# Data brief: volume per atom and density of crystals of space group I-4 that contain oxygen

Using UPET 0.3.1, PET-OMAD-S calculations were carried out for 13 crystals of space group I-4 that contain oxygen. The table holds their calculated volume per atom and density. The mean atomic masses were derived from the formulas alone.

| crystal | mean atomic mass (u) | volume per atom (Å³) | density (g/cm³) |
|---|---|---|---|
| WMoPb2O8 | 68.52 | 14.8 | 7.7 |
| NaAuRe2O8 | 60.03 | 13.7 | 7.3 |
| VBi2SbO8 | 59.89 | 13.1 | 7.6 |
| VBi2AsO8 | 55.98 | 12.7 | 7.3 |
| BaCdWMoO8 | 54.79 | 14.3 | 6.4 |
| LiLaW2O8 | 53.46 | 13.5 | 6.6 |
| VBi2PO8 | 52.32 | 12.2 | 7.1 |
| BaCaWMoO8 | 48.77 | 14.7 | 5.5 |
| CaMgW2O8 | 46.67 | 11.8 | 6.6 |
| ZrHfTiGeO8 | 43.18 | 10.4 | 6.9 |
| ZrHfTi2O8 | 41.12 | 10.5 | 6.5 |
| AlAsO4 | 27.65 | 16.5 | 2.8 |
| SiO2 | 20.03 | 16.3 | 2.0 |

- The density was highest for WMoPb2O8, with 7.7 g/cm³, and lowest for SiO2, with 2.0 g/cm³.
- Crystals with a higher mean atomic mass mostly had a higher density as well.
- An exception appeared between BaCdWMoO8 and ZrHfTiGeO8. The mean atomic mass was 54.79 u for BaCdWMoO8 and 43.18 u for ZrHfTiGeO8, but the density was 6.4 g/cm³ and 6.9 g/cm³, so the density of BaCdWMoO8 was lower.
- The volume per atom was 14.3 Å³ for BaCdWMoO8 and 10.4 Å³ for ZrHfTiGeO8. Because density equals the mean atomic mass divided by the volume per atom, this difference made BaCdWMoO8 the less dense crystal despite its heavier atoms.
- The series VBi2PO8 7.1 g/cm³, VBi2AsO8 7.3 g/cm³, VBi2SbO8 7.6 g/cm³ differed in one element only, taken down a group, and the density grew at each step.